This table collects calculated outward shift of the neighbours, density of states near the Fermi level and maximum shift of a host atom for 11 aluminium vacancies. The method throughout is PBEsol, and the program is the unnamed code.

```
crystal      crystal structure                                                            defect  mean outward shift of neighbours (Å)  DOS within 0.4 eV of the Fermi level (states/eV per atom)  max. shift of a host atom (Å)
AlRh                 CsCl type                                      Al vacancy, cell of 31 atoms                                 0.014                                                       0.19                          0.058
Al4CoCu2Ir                Cmm2                        Al vacancy (site 3 of 3), cell of 31 atoms                                -0.030                                                       0.27                          0.097
AlCuAg                    Imm2                                      Al vacancy, cell of 26 atoms                                -0.074                                                       0.27                          0.304
Al6CoNiCu2                P3m1        Al vacancy (next to 6 Al, 4 Cu and 1 Ni), cell of 29 atoms                                -0.035                                                       0.33                          0.118
Al8Mo3                    C2/m                        Al vacancy (site 1 of 4), cell of 32 atoms                                -0.052                                                       0.37                          0.272
ThLuAl6                  P-6m2                       Al vacancy (12-fold site), cell of 23 atoms                                -0.007                                                       0.40                          0.050
Al3Ni                     Cmmm              Al vacancy (next to 8 Al and 4 Ni), cell of 31 atoms                                -0.144                                                       0.40                          1.433
TiAl2                     Cmmm                        Al vacancy (site 1 of 3), cell of 35 atoms                                -0.020                                                       0.55                          0.084
Al6Co3NiRu2               Pmmm  Al vacancy (next to 6 Al, 4 Co, 2 Ni and 2 Ru), cell of 23 atoms                                -0.029                                                       0.64                          0.092
La3AlO                   Pm-3m                                      Al vacancy, cell of 39 atoms                                 0.043                                                       0.75                          0.043
AlFe3               Cu3Au type                                      Al vacancy, cell of 31 atoms                                -0.048                                                       0.79                          0.048
```

Among these crystals the outward shift of the neighbours is largest for the Al vacancy in La3AlO and smallest for the Al vacancy in Al3Ni, with values of 0.043 Å and -0.144 Å. As a rule, crystals with a larger maximum shift of a host atom have a smaller outward shift of the neighbours, though the tendency is not strict. The Al vacancy in TiAl2 and the Al vacancy in AlFe3 show an exception. The maximum shift of a host atom is larger for the Al vacancy in TiAl2 (0.084 Å, against 0.048 Å for the Al vacancy in AlFe3), yet the outward shift of the neighbours of the Al vacancy in TiAl2 is larger: -0.020 Å against -0.048 Å. Averaged over the 3 crystals that contain nickel, the outward shift of the neighbours is -0.069 Å, compared with -0.022 Å for the rest.